# Density of states near the Fermi level and change in volume per atom of point defects in crystals that contain carbon

For this exercise we computed the density of states near the Fermi level and change in volume per atom of 13 point defects in crystals that contain carbon with LDA, using CP2K 2026.2, and collected the results in the following table.

| crystal | crystal structure | defect | DOS within 0.4 eV of the Fermi level (states/eV per atom) | change in volume (%) |
|---|---|---|---|---|
| V2AlC | P6_3/mmc | 25% Zn | 0.53 | -0.08 |
| CrMo3CN3 | P3m1 | O-doped, cell of 32 atoms | 0.47 | 0.01 |
| VSiC2 | P3m1 | 12.5% Bi | 0.39 | 3.77 |
| Ti3GeC2 | P6_3/mmc | 8.33% B | 0.28 | 0.68 |
| YCI | C2/m | 12.5% Sc | 0.25 | -1.32 |
| Si4GeC3 | P-43m | 25% Ga | 0.23 | 2.54 |
| Si2GeC | P-4m2 | 25% Bi | 0.22 | 3.89 |
| Si4Ge3C | R3m | 25% In | 0.18 | 6.37 |
| Si5C | P-6m2 | Sn-doped, cell of 36 atoms | 0.16 | 1.61 |
| Si5Ge3C2 | R3m | P-doped, cell of 30 atoms | 0.16 | 3.83 |
| Zr2Al4C5 | R-3m | 8.33% Sn | 0.14 | 1.56 |
| BAsC2 | Pmm2 | 6.25% O, +1% biaxial strain in the (100) plane | 0.14 | 2.51 |
| GeSn3C2 | P6_3mc | 5.56% Ga | 0.14 | -1.53 |

For this set of crystals, the density of states near the Fermi level neither rises nor falls in any recognisable way with the change in volume per atom. Although the change in volume per atom of VSiC2 with 12.5% Bi (3.77 %) is close to that of P-doped Si5Ge3C2 (3.83 %), the density of states near the Fermi level is 0.39 states/eV per atom for VSiC2 with 12.5% Bi and 0.16 states/eV per atom for P-doped Si5Ge3C2.